The following table holds the lattice parameter b, lattice parameter c and density of 6 crystals of space group I2_12_12_1 that contain selenium. All values come from calculations with HSE06 in VASP 6.6.1.

```
crystal    b (Å)   c (Å)  density (g/cm³)
InAgTeSe  6.4103  12.340            5.722
AlAgTeSe  6.3130  11.472            5.112
AlAgSeS   5.9517  10.661            4.444
AlAuSeS   5.7853  10.898            6.201
AlCuSeS   5.4957  10.755            4.144
CuBSeS    5.2829   9.249            4.968
```

The lattice parameter c and the lattice parameter b tend to move together: where the lattice parameter c is larger, the lattice parameter b is usually larger too. A case that does not fit is the comparison of AlAuSeS (lattice parameter c 10.898 Å, lattice parameter b 5.7853 Å) with AlAgSeS (lattice parameter c 10.661 Å, lattice parameter b 5.9517 Å), where the larger lattice parameter c is accompanied by a smaller lattice parameter b.